In a series of GPAW calculations with LDA, the ionisation energy, electron affinity and band gap were determined for 8 films with (110) faces that contain tellurium, and the table summarizes the outcome. All calculations start from crystal structures that had been relaxed beforehand with PBE.

```
crystal        crystal structure                     film  ionisation energy (eV)  electron affinity (eV)  band gap (eV)
Na2Te(110)          antifluorite                    7.8 Å                     4.8                     3.0           1.73
Pb5TeS4(110)                C2/m                    8.2 Å                     4.9                     3.9           1.03
HgTe(110)                      –   7 Å, Te at the surface                     5.1                     4.4           0.68
ZnTe(110)            zinc blende                   10.9 Å                     5.4                     4.0           1.44
CdTe(110)            zinc blende                    7.0 Å                     5.5                     4.2           1.31
Hg3TeSe2(110)                  –   7 Å, Se at the surface                     5.6                     5.1           0.48
Si5Te2S8(110)                  –  10 Å, Te at the surface                     5.6                     4.1           1.56
Hg3TeS2(110)                   –    7 Å, S at the surface                     5.8                     5.5           0.33
```

Of all the crystals listed, Hg3TeS2(110) shows the largest electron affinity (5.5 eV) and Na2Te(110) the smallest (3.0 eV). As a rule, though not without exceptions, the crystals with a larger band gap are those with a smaller electron affinity. Not all crystals follow the trend, as Si5Te2S8(110) and Pb5TeS4(110) show. The band gap is larger for Si5Te2S8(110) (1.56 eV versus 1.03 eV), but the electron affinity of Si5Te2S8(110), 4.1 eV, is larger than that of Pb5TeS4(110), 3.9 eV. Averaged over the 3 crystals that contain mercury, the electron affinity comes to 5.0 eV, compared with 3.8 eV for the others.